Computed degree of spin polarisation near the Fermi level, density of states near the Fermi level and maximum atomic spin moment, crystals that contain oxygen

Given: the degree of spin polarisation near the Fermi level, density of states near the Fermi level and maximum atomic spin moment of 10 crystals that contain oxygen, as calculated with PBEsol in CP2K. Before these calculations, the crystal structures were relaxed with PBE. Only the mean atomic mass is taken from the formula. The calculations do not supply it.

| crystal | structure | mean atomic mass (u) | degree of spin polarisation (%) | DOS within 0.2 eV of the Fermi level (states/eV per atom) | max. spin moment of an atom (μB) |
|---|---|---|---|---|---|
| Na5NiSO2 | P4/mmm | 26.4 | 100.00 | 0.613 | 0.79 |
| HfV2O6 | P-3m1 | 41.8 | 100.00 | 0.557 | 1.32 |
| Sc2MnBiO6 | R3 | 45.0 | 100.00 | 0.386 | 3.92 |
| La2MnAlO6 | R-3 | 45.6 | 100.00 | 0.299 | 3.81 |
| LaTiO3 | P3m1 | 47.0 | 96.07 | 0.470 | 1.06 |
| Sr2MgReO6 | Fm-3m | 48.2 | 69.00 | 0.376 | 0.71 |
| La2VNiO6 | P4/mmm | 48.3 | 51.09 | 0.343 | 1.25 |
| Ba2FeMoO6 | Fm-3m | 52.2 | 100.00 | 0.193 | 3.87 |
| Sr2RuPbO6 | I4/m | 58.0 | 19.25 | 0.189 | 1.85 |
| BaSrHfRuO6 | F-43m | 60.1 | 94.14 | 0.265 | 1.51 |

Where the mean atomic mass is higher, the degree of spin polarisation near the Fermi level tends to be lower. An exception: Ba2FeMoO6 has a higher mean atomic mass than LaTiO3 (52.2 u against 47.0 u), and still its degree of spin polarisation near the Fermi level of 100.00 % is higher than that of LaTiO3, 96.07 %. Averaged over the 3 crystals that contain strontium, the degree of spin polarisation near the Fermi level is 60.80 %, against 92.45 % for the others.